The table lists the Poisson's ratio, formation energy and elastic constant C12 of 9 crystals of two elements, calculated with r2SCAN+D3(BJ) in VASP.

| crystal | Poisson's ratio | formation energy (eV/atom) | C12 (GPa) |
|---|---|---|---|
| Sb4Se3 (R-3m) | 0.25 | -0.1873 | 27.76 |
| InTe (P6_3/mmc) | 0.26 | -0.4492 | 17.46 |
| Mg3Sb2 (P-3m1) | 0.31 | -0.4790 | 41.88 |
| WSe2 (P6_3/mmc) | 0.21 | -0.6136 | 42.48 |
| SrH2 (fluorite) | 0.21 | -0.6633 | 19.49 |
| CaH2 (fluorite) | 0.20 | -0.6709 | 20.11 |
| MoSe2 (P6_3/mmc) | 0.22 | -0.7523 | 45.90 |
| PCl3 (P6_3) | 0.30 | -0.8414 | 4.68 |
| NbSe2 (P6_3/mmc) | 0.29 | -0.9876 | 52.81 |

NbSe2 has the highest elastic constant C12 in the table (52.81 GPa), and PCl3 has the lowest elastic constant C12 (4.68 GPa). No clear relation between elastic constant C12 and formation energy is apparent in this set. For the subset of 4 crystals that contain selenium, the mean elastic constant C12 is 42.24 GPa. For the remaining crystals it is 20.72 GPa.